**Calculated surface energy, density of states near the Fermi level and mean nearest-neighbour distance of films with (101) faces**

All entries in the table below, the surface energy, density of states near the Fermi level and mean nearest-neighbour distance of 14 films with (101) faces, are results of calculations with PBEsol performed in the unnamed code.

```
crystal        crystal structure    film  surface energy (J/m²)  DOS within 0.2 eV of the Fermi level (states/eV per atom)  mean nearest-neighbour distance (Å)
Al4Ni5Cu(101)             P4/mmm  11.3 Å                    2.5                                                       0.54                               2.4181
CoMo(101)                 P4/mmm   4.3 Å                    2.8                                                       1.34                               2.4343
V8Pt(101)                 I4/mmm  11.4 Å                    2.9                                                       1.11                               2.4601
Al3CuRu2(101)             P4/mmm  11.4 Å                    2.7                                                       0.47                               2.4962
Zr2Fe(101)                I4/mcm   8.3 Å                    2.0                                                       1.26                               2.5061
Nb8Ru(101)                I4/mmm   6.1 Å                    2.9                                                       1.16                               2.6063
Zr2Rh(101)                I4/mcm  10.5 Å                    1.9                                                       1.26                               2.6722
NiIrSn4(101)              P4/mmm  14.5 Å                    0.8                                                       0.33                               2.6795
Nb4Sn3(101)               I4/mmm   3.5 Å                    1.8                                                       0.97                               2.6900
Nb8Au(101)                I4/mmm  12.7 Å                    2.6                                                       1.04                               2.7243
TaSn2(101)                I4/mcm  10.8 Å                    1.3                                                       0.60                               2.7983
RbIn2Au4(101)             I4/mcm  15.1 Å                    0.7                                                       0.34                               2.8259
Th3Ge2(101)               P4/mbm   3.6 Å                    1.7                                                       1.46                               2.8967
Th2Al(101)                I4/mcm   4.5 Å                    1.4                                                       1.66                               3.0571
```

There is a general tendency for the mean nearest-neighbour distance to be smaller where the surface energy is higher. The tendency breaks down for Nb8Ru(101) and Al4Ni5Cu(101): Nb8Ru(101) has the higher surface energy of the two (2.9 J/m² against 2.5 J/m²), yet its mean nearest-neighbour distance (2.6063 Å) is larger than that of Al4Ni5Cu(101) (2.4181 Å). The mean nearest-neighbour distance is largest for Th2Al(101) (3.0571 Å) and smallest for Al4Ni5Cu(101) (2.4181 Å).